This table covers 12 crystals of space group Cmmm. Its columns give the longitudinal speed of sound, Debye temperature, shear modulus and density, computed with PET-OMat-S using UPET 0.3.1.

| crystal | longitudinal speed of sound (km/s) | elastic Debye temperature (K) | shear modulus (GPa) | density (g/cm³) |
|---|---|---|---|---|
| Sc3AlN4 | 9.8 | 875.8 | 144.6 | 4.174 |
| ZrTi2N3 | 8.5 | 724.1 | 138.0 | 5.978 |
| NbV3O8 | 8.6 | 679.3 | 97.1 | 4.726 |
| MoTe2O9 | 7.7 | 627.3 | 101.0 | 4.574 |
| Ta2NbC3 | 6.7 | 561.1 | 174.0 | 12.027 |
| Fe7Ni | 5.2 | 409.1 | 62.7 | 8.178 |
| Ti2Al2CoNiRh2 | 5.9 | 403.2 | 59.8 | 7.228 |
| Ni3Ag2Ru5 | 5.3 | 372.4 | 77.6 | 10.920 |
| MnCu5 | 4.8 | 347.4 | 48.5 | 8.456 |
| CaZn4Pd | 4.3 | 295.3 | 34.1 | 6.336 |
| HfW | 3.7 | 208.0 | 43.6 | 16.337 |
| GaIn3 | 2.7 | 116.6 | 7.0 | 6.802 |

In the table, Sc3AlN4 has the highest Debye temperature. That value is 875.8 K. At the other end sits GaIn3, with 116.6 K. Put the longitudinal speed of sound next to the Debye temperature. Where the longitudinal speed of sound is higher, the Debye temperature is mostly higher as well. Compare NbV3O8 with ZrTi2N3. The longitudinal speed of sound is 8.6 km/s for NbV3O8 and 8.5 km/s for ZrTi2N3. The Debye temperature is 679.3 K for NbV3O8 and 724.1 K for ZrTi2N3. So here the trend breaks, since the Debye temperature of NbV3O8 is lower.